# The layer spacing and band gap of sheets that contain chlorine from calculation

For 16 sheets that contain chlorine, the layer spacing and band gap were computed with CP2K using LDA. The values are collected in the table below.

```
crystal	form	layer spacing (Å)	band gap (eV)
MgCl2	3 layers	5.53	5.164
Mg2ZnCl6	2 layers	5.57	4.811
CdCl2	2 layers	5.61	3.552
MgCdCl4	2 layers	5.62	3.995
CdBiClO2	2 layers	5.83	2.953
ZnCdBr2Cl2	2 layers	5.91	3.201
TiPbI3Cl3	2 layers	5.92	1.097
CuSbPCl	4 layers	6.84	0.000
BiClO	2 layers	7.24	2.405
AlClO	2 layers	7.62	5.904
Ti2BrN2Cl	2 layers	7.83	0.151
ZrCl	2 layers	8.64	0.000
YInCl2	turned 180°, Cl over Y	8.69	0.000
YZrCl2	2 layers	8.85	0.000
ZrNCl	2 layers	8.96	1.792
Bi2PICl2	2 layers	10.63	0.924
```

The 3 crystals that contain magnesium have a mean band gap of 4.657 eV, compared with 1.691 eV for the rest. Crystals with a larger layer spacing tend to have a smaller band gap.

The tendency is not without exceptions. Thus ZrNCl has a larger layer spacing than CuSbPCl (8.96 Å against 6.84 Å), yet its band gap is larger: 1.792 eV compared with 0.000 eV. A further exception is provided by AlClO and CdBiClO2. Although AlClO has the larger layer spacing (7.62 Å against 5.83 Å), its band gap is larger than that of CdBiClO2 (5.904 eV against 2.953 eV).